I calculated the lattice parameter c and isotopically pure lattice thermal conductivity at 300 K of 9 crystals of space group Pmn2_1 with PBEsol, using VASP, and the table lists the results. The mean atomic mass in the table is not a result of the calculations. It follows directly from the formula.

| crystal | c (Å) | mean atomic mass (u) | lattice thermal conductivity at 300 K, single isotopes (W/(m K)) |
|---|---|---|---|
| ZnHgSe2 | 5.90 | 106.0 | 1.7 |
| ZnCdTe2 | 7.26 | 108.2 | 4.8 |
| ZnCdSe2 | 6.75 | 83.9 | 5.2 |
| InAlSb2 | 7.35 | 96.3 | 9.2 |
| Ga2SbAs | 5.87 | 84.0 | 17.6 |
| ZnBeSe2 | 5.38 | 58.1 | 19.1 |
| Al2PN | 5.50 | 24.7 | 28.4 |
| InAlN2 | 5.29 | 42.5 | 61.9 |
| B2PN | 4.72 | 16.7 | 82.4 |

- On the whole, the isotopically pure lattice thermal conductivity at 300 K is lower where the mean atomic mass is higher.
- The tendency does not hold for ZnCdTe2 and ZnHgSe2: with 108.2 u the mean atomic mass of ZnCdTe2 is higher than the 106.0 u of ZnHgSe2, while the isotopically pure lattice thermal conductivity at 300 K of ZnCdTe2, 4.8 W/(m K), is higher than that of ZnHgSe2, 1.7 W/(m K).
- Among the crystals that contain nitrogen, 3 in all, the isotopically pure lattice thermal conductivity at 300 K averages 57.6 W/(m K). The remaining crystals average 9.6 W/(m K).